# Crystals that contain nickel compared by net spin moment per atom, degree of spin polarisation near the Fermi level and density of states near the Fermi level

For a first look at crystals that contain nickel, the table shows the net spin moment per atom, degree of spin polarisation near the Fermi level and density of states near the Fermi level of 7 of them, as calculated with PBEsol in Quantum ESPRESSO. Before these calculations, the crystal structures had been relaxed with a different method, LDA. Unlike the other columns, the mean atomic mass is not calculated from the crystal structure but from the formula alone.

| crystal | structure | net moment per atom (μB) | mean atomic mass (u) | degree of spin polarisation (%) | DOS within 0.2 eV of the Fermi level (states/eV per atom) |
|---|---|---|---|---|---|
| Fe2CoNiB4 | Pm | 0.117 | 34 | 61 | 0.52 |
| CoNiC2O6 | R-3 | 0.500 | 24 | 99 | 0.42 |
| FeNi4PdPt2 | Pmmm | 0.800 | 98 | 45 | 1.10 |
| Mn2NiAuO4 | Pmmm | 1.143 | 54 | 16 | 0.47 |
| MnFeNi4Pt2 | Pmmm | 1.192 | 92 | 19 | 0.77 |
| MnFeNi6 | P4/mmm | 1.208 | 58 | 30 | 0.73 |
| Fe2CoNi | P4/mmm | 1.617 | 57 | 6 | 1.17 |

- The largest net spin moment per atom belongs to Fe2CoNi (1.617 μB), and the smallest to Fe2CoNiB4 (0.117 μB).
- As a general tendency, the net spin moment per atom is smaller where the degree of spin polarisation near the Fermi level is higher.
- Here is one case that does not fit: the degree of spin polarisation near the Fermi level is 30 % for MnFeNi6 and 16 % for Mn2NiAuO4, while the net spin moment per atom is 1.208 μB for MnFeNi6 and 1.143 μB for Mn2NiAuO4, so MnFeNi6 has the larger net spin moment per atom of the two.
- We can split the table into two groups: 3 crystals that contain manganese, with a mean net spin moment per atom of 1.181 μB, and the rest, with a mean of 0.759 μB.